For 9 copper-doped crystals that contain nitrogen, the following table gives the substitution energy and distance to the site's neighbours as calculated with PBE in VASP.

| crystal | crystal structure | defect | substitution energy (eV) | mean distance to neighbours (Å) |
|---|---|---|---|---|
| Mg2Mn2N | Cmmm | Cu-doped, cell of 30 atoms | −1.18 | 2.882 |
| MgHf2IN3 | P4/mmm | Cu-doped, cell of 28 atoms | 2.72 | 2.314 |
| Li3FeN2 | Ibam | Cu-doped, cell of 24 atoms | 1.95 | 2.276 |
| CaLi3MnN3 | R-3 | Cu-doped, cell of 32 atoms | 3.45 | 2.209 |
| Mg4ZrN4 | P-43m | Cu-doped, cell of 36 atoms | 1.81 | 2.163 |
| CdSiN2 | R3m | Cu-doped, cell of 28 atoms | −0.21 | 2.116 |
| Mg2SiSnN4 | I-4 | Cu-doped, cell of 32 atoms | 3.29 | 2.112 |
| Sr2NCl | R-3m | Cu-doped, cell of 28 atoms | 3.10 | 2.110 |
| ZnSiN2 | R3m | Cu-doped, cell of 28 atoms | 1.50 | 1.998 |

We looked for a connection between the distance to the site's neighbours and the substitution energy in these data, but there is no clear one.

The defect energies are for neutral defects, with atoms exchanged with the pure elements.